Calculated net spin moments per atom of crystals that contain platinum

GPAW calculations with PBEsol supplied the net spin moments per atom of the 16 crystals that contain platinum tabulated below. Being fixed by the formula, the mean atomic mass is listed for reference and was not calculated.

| crystal | structure | net moment per atom (μB) | mean atomic mass (u) |
|---|---|---|---|
| Fe9Pd2Pt | P4/mmm | 2.091 | 75.88 |
| Fe2CoPt | P4mm | 1.867 | 91.43 |
| Fe5Co2PdPt2 | P4/mmm | 1.821 | 89.37 |
| MnFe2Co5Pt2 | P4mm | 1.694 | 85.15 |
| Fe2PdPt | Cmmm | 1.616 | 103.30 |
| Fe5Ni3Pt2 | P4/mmm | 1.603 | 84.55 |
| FeCoNiPt | P4/mmm | 1.384 | 92.14 |
| Fe3Pt5 | Pm | 1.253 | 142.87 |
| Co7Pd6Pt | P4/mmm | 1.123 | 89.01 |
| FeNi2Pt | Cmmm | 1.112 | 92.08 |
| FeNi6Pt | Pmm2 | 0.864 | 75.39 |
| Ni2CuPt | P3m1 | 0.340 | 94.00 |
| Al6Co2Pt2RhRu | I4mm | 0.060 | 72.82 |
| Co2NiPtSi2Ge2 | P4mm | 0.024 | 71.63 |
| MnCoPt | I4mm | 0.000 | 102.98 |
| CrFeNiPt | Pmm2 | 0.000 | 90.40 |

Similar mean atomic mass does not imply similar net spin moment per atom: FeNi2Pt (92.08 u, 1.112 μB) and CrFeNiPt (90.40 u, 0.000 μB) show this. Across these crystals, mean atomic masses and net spin moments per atom vary without evident connection. The 11 crystals that contain iron have a mean net spin moment per atom of 1.391 μB. The others average 0.309 μB.